Density of states near the Fermi level and maximum atomic spin moment across crystals of space group P4/mmm

Here we give the density of states near the Fermi level and maximum atomic spin moment for 12 crystals of space group P4/mmm. These are calculated values, obtained with PBE in SIESTA.

| crystal | DOS within 0.2 eV of the Fermi level (states/eV per atom) | max. spin moment of an atom (μB) |
|---|---|---|
| CoNiRu2 | 1.537 | 1.6 |
| Cd2Co6CN | 1.135 | 1.1 |
| Ta2CoRu | 0.981 | 1.4 |
| Cd2Fe6CN | 0.958 | 2.2 |
| Sr2CoNiO6 | 0.845 | 2.0 |
| CoCu2Ag | 0.789 | 1.7 |
| Mn3Co2Ni | 0.757 | 3.2 |
| FeNiN | 0.749 | 2.4 |
| Fe6CoNi | 0.718 | 2.7 |
| Fe2CoPd | 0.643 | 3.0 |
| Zn2FePd | 0.463 | 2.5 |
| MnFeBi2O6 | 0.389 | 3.3 |

Sorting the table by density of states near the Fermi level shows the maximum atomic spin moment mostly decreasing as the density of states near the Fermi level increases. Mn3Co2Ni goes against the trend when set beside Zn2FePd. Its density of states near the Fermi level is higher, 0.757 states/eV per atom against 0.463 states/eV per atom, while its maximum atomic spin moment is larger, 3.2 μB against 2.5 μB. The density of states near the Fermi level ranges from 0.389 states/eV per atom for MnFeBi2O6 to 1.537 states/eV per atom for CoNiRu2. Mean density of states near the Fermi level: 0.653 states/eV per atom for the 6 crystals that contain iron, 1.007 states/eV per atom for all others.